For 10 crystals that contain tellurium I computed the effective electron mass, band gap and effective hole mass with PBE in CP2K, and the results are collected in the table below. The crystal structures were relaxed beforehand with LDA. Unlike the other columns, the mean atomic mass is simply worked out from the formula.

| crystal | electron mass (mₑ) | mean atomic mass (u) | band gap (eV) | hole mass (mₑ) |
|---|---|---|---|---|
| KTlTeCl6 (F-43m) | 0.45 | 65 | 2.24 | 2.3 |
| K2TeCl6 (Fm-3m) | 0.45 | 46 | 2.24 | 1.4 |
| ZrHf3Te2S2O4 (P1) | 0.73 | 84 | 1.74 | 0.6 |
| Zr2TeSO2 (P2_1) | 0.91 | 62 | 1.52 | 0.6 |
| ZrHfTeSO2 (P2_1) | 0.76 | 77 | 1.76 | 0.6 |
| Zn5CdTe6 (C222) | 0.07 | 100 | 0.55 | 0.2 |
| NaLiZn3Te4 (F-43m) | 0.11 | 82 | 1.28 | 0.2 |
| Li2Zn3Te4 (P-43m) | 0.12 | 80 | 1.56 | 0.2 |
| Na2Zn3Te4 (P-43m) | 0.09 | 84 | 1.05 | 0.2 |
| Zn4CdTe5 (I-4m2) | 0.09 | 101 | 1.26 | 0.2 |

As a rough rule in this table, the effective electron mass is larger for crystals whose effective hole mass is larger, although not every pair follows it. One pair that goes against the trend is KTlTeCl6 and Zr2TeSO2. The effective hole mass is 2.3 mₑ for KTlTeCl6 and 0.6 mₑ for Zr2TeSO2, while the effective electron mass is 0.45 mₑ and 0.91 mₑ, so the effective electron mass of KTlTeCl6 is smaller despite its larger effective hole mass. Zr2TeSO2 has the largest effective electron mass in the table at 0.91 mₑ, while Zn5CdTe6 has the smallest at 0.07 mₑ.

One thing to bear in mind is that PBE usually gives band gaps that are smaller than measured.